For 12 cadmium-doped crystals, we calculated the distance to the site's neighbours and change in volume per atom with PBEsol, running VASP 6.6.1. Here is what came out.

| crystal | crystal structure | defect | mean distance to neighbours (Å) | change in volume (%) |
|---|---|---|---|---|
| Al2GaInSb4 | Amm2 | Cd-doped, cell of 32 atoms | 2.790 | 0.700 |
| Sc2AlN3 | P-3m1 | Cd-doped, cell of 24 atoms | 2.270 | 3.845 |
| Al2PN | P3m1 | Cd-doped, −2% biaxial strain in the (0001) plane, cell of 36 atoms | 2.186 | 1.499 |
| Hg2TeS | P3m1 | Cd-doped, cell of 36 atoms | 2.704 | -0.103 |
| TlBiSeS | R3m | Cd-doped, cell of 28 atoms | 2.871 | -2.057 |
| Au2P3 | C2/m | Cd-doped, cell of 30 atoms | 2.471 | 1.030 |
| GaAlN2 | R3m | Cd-doped, cell of 28 atoms | 2.183 | 3.056 |
| AlSb | Pa-3 | Cd-doped, cell of 32 atoms | 2.799 | 0.364 |
| Al3Ga2InN6 | P3m1 | Cd-doped, cell of 36 atoms | 2.190 | 1.958 |
| Li3Al2GaO6 | C2/m | Cd-doped, cell of 36 atoms | 2.164 | 4.407 |
| ZnSiAs2 | I-42d | Cd-doped, cell of 32 atoms | 2.571 | 1.401 |
| Al4InSb5 | R3m | Cd-doped, cell of 30 atoms | 2.769 | 0.585 |

On the whole, the change in volume per atom goes down as the distance to the site's neighbours goes up, although some crystals may not fit the trend. Cd-doped Al2GaInSb4 and Cd-doped Hg2TeS go against this. The distance to the site's neighbours of Cd-doped Al2GaInSb4 is larger (2.790 Å versus 2.704 Å), but its change in volume per atom, 0.700 %, is larger than the -0.103 % of Cd-doped Hg2TeS.